For 7 tin-doped crystals that contain selenium, the change in volume per atom, distance to the site's neighbours, maximum atomic spin moment and maximum gap near the Fermi level were calculated with r2SCAN using the unnamed code. The values are given below.

| crystal | crystal structure | defect | change in volume (%) | mean distance to neighbours (Å) | max. spin moment of an atom (μB) | max. gap near the Fermi level (eV) |
|---|---|---|---|---|---|---|
| Ga2SeS2 | I4_1md | Sn-doped, cell of 30 atoms | 2.075 | 2.62 | 0.222 | 1.07 |
| MnBi2Se4 | C2/m | Sn-doped, cell of 28 atoms | −1.063 | 3.14 | 4.380 | 0.89 |
| SrAgBiSe3 | P2_1/m | Sn-doped, cell of 24 atoms | −0.775 | 2.90 | 0.178 | 0.87 |
| Zn3Al2Se6 | R3 | Sn-doped, cell of 44 atoms | 1.254 | 2.71 | 0.176 | 0.84 |
| Sc2Se3 | R-3 | Sn-doped, cell of 40 atoms | 0.736 | 2.81 | 0.185 | 0.60 |
| CdSe | wurtzite | Sn-doped, cell of 36 atoms | 1.454 | 2.80 | 0.487 | 0.29 |
| Ga2AgAsSe2 | I-4m2 | Sn-doped, cell of 30 atoms | 2.176 | 2.71 | 0.152 | 0.21 |

Change in volume per atom and distance to the site's neighbours run roughly against each other: the crystals with a larger change in volume per atom mostly have a smaller distance to the site's neighbours. An exception is found for Sn-doped CdSe and Sn-doped Zn3Al2Se6: Sn-doped CdSe has the larger change in volume per atom of the two (1.454 % against 1.254 %), yet its distance to the site's neighbours is larger (2.80 Å against 2.71 Å). The smallest change in volume per atom is obtained for Sn-doped MnBi2Se4 (−1.063 %) and the largest change in volume per atom for Sn-doped Ga2AgAsSe2 (2.176 %).